Density, formation energy and minimum optical phonon frequency of crystals of space group P4/mmm

We start with a table of 12 crystals of space group P4/mmm. Its columns show the density, formation energy and minimum optical phonon frequency, each calculated with SIESTA at the PBEsol level.

```
crystal,density (g/cm³),formation energy (eV/atom),min. optical phonon at Γ (cm⁻¹)
AlH2F,1.85,-1.197,230.24
CaMg2Pb,4.51,-0.150,83.18
GaAlN2,5.75,-0.923,225.74
Ge2TeSe,5.96,-0.158,-113.37
Sn2TeSe,6.26,-0.370,-48.22
Ba2ZrSnO6,6.67,-3.033,87.99
Ba2GaSbO6,6.93,-2.265,103.94
Sc2ZnPb,7.29,-0.343,92.44
Pb2TeSe,8.17,-0.465,-26.63
InCu6Sn,9.28,0.049,103.82
AgMo3,10.38,0.429,149.52
AlInAu6,15.75,-0.176,48.83
```

If you compare the formation energy with the minimum optical phonon frequency, you will not find any clear pattern here. Averaged over the 3 crystals that contain selenium, the minimum optical phonon frequency is -62.74 cm⁻¹, compared with 125.08 cm⁻¹ for the remaining crystals. The highest minimum optical phonon frequency in this table is that of AlH2F, 230.24 cm⁻¹, while the lowest is that of Ge2TeSe, -113.37 cm⁻¹. For Ge2TeSe -113.37 cm⁻¹, Sn2TeSe -48.22 cm⁻¹, Pb2TeSe -26.63 cm⁻¹, where a single element moves down its group, the minimum optical phonon frequency rises steadily from one crystal to the next.

In the table of phonon frequencies, a negative value stands for an imaginary frequency. An imaginary frequency tells us that the structure is not stable in this form.